Mean nearest-neighbour distance, longitudinal speed of sound and transverse speed of sound of crystals of three elements

Listed below are 12 crystals of three elements together with their mean nearest-neighbour distance, longitudinal speed of sound and transverse speed of sound. All values were obtained from PBEsol calculations performed in VASP.

```
crystal           structure  mean nearest-neighbour distance (Å)  longitudinal speed of sound (km/s)  transverse speed of sound (km/s)
YCdPb          half-Heusler                                3.006                                 2.7                              0.93
Sb4Te3Se3              C2/m                                2.886                                 3.2                              1.84
MgZnSe2               P-6m2                                2.514                                 4.2                              1.99
CsLiF2               P4/mmm                                2.732                                 3.8                              1.99
Al2SeS               Pmn2_1                                2.368                                 4.3                              2.28
LuNiSb         half-Heusler                                2.678                                 4.5                              2.61
Si5Sn2Pb               Cmm2                                2.481                                 4.8                              2.65
RuWSi          half-Heusler                                2.500                                 5.8                              2.82
Mg2PCl                P-6m2                                2.581                                 5.9                              2.95
NbMnO4                I-4m2                                1.982                                 6.8                              3.22
TiFe2Sn             Heusler                                2.580                                 6.4                              3.66
YCuO3      cubic perovskite                                2.022                                 7.1                              3.73
```

Across the table, the transverse speed of sound mostly rises with the longitudinal speed of sound, though not in every case. The tendency does not hold for NbMnO4 and TiFe2Sn. Although the longitudinal speed of sound of NbMnO4 is higher (6.8 km/s compared with 6.4 km/s), its transverse speed of sound, 3.22 km/s, is lower than that of TiFe2Sn, 3.66 km/s. Values of the transverse speed of sound lie between 0.93 km/s, for YCdPb, and 3.73 km/s, for YCuO3.